# Computed density and volume per atom of crystals of space group R-3m

We calculated the density and volume per atom of 11 crystals of space group R-3m with MACE-MPA-0, using MACE, and collected the results in the table below. We list the mean atomic mass for reference. It is taken from the formula rather than computed.

| crystal | density (g/cm³) | volume per atom (Å³) | mean atomic mass (u) |
|---|---|---|---|
| Al3NO3 | 3.6 | 9.34 | 20 |
| TiWN2 | 10.9 | 9.86 | 65 |
| FeNi3 | 8.6 | 11.17 | 58 |
| Co2Ni4Pt | 10.9 | 11.89 | 78 |
| Zr3NbC4 | 6.8 | 12.72 | 52 |
| CoRu3 | 11.3 | 13.35 | 91 |
| MnW | 13.7 | 14.45 | 119 |
| NbMn | 8.1 | 15.21 | 74 |
| Li4Mg2SnPb | 4.3 | 19.22 | 50 |
| Hg2TeS | 9.0 | 25.77 | 140 |
| Ba2PCl | 4.0 | 35.78 | 85 |

The highest density in the table belongs to MnW (13.7 g/cm³), and the lowest to Al3NO3 (3.6 g/cm³). Broadly speaking, the crystals whose mean atomic mass is higher are also the ones whose density is higher. For Ba2PCl against FeNi3 it works the other way: the higher mean atomic mass belongs to Ba2PCl (85 u against 58 u), but the density of Ba2PCl is lower (4.0 g/cm³ against 8.6 g/cm³). The lower density of Ba2PCl comes from the space its atoms take up. Its volume per atom is 35.78 Å³, against 11.17 Å³ for FeNi3, which more than offsets the heavier atoms.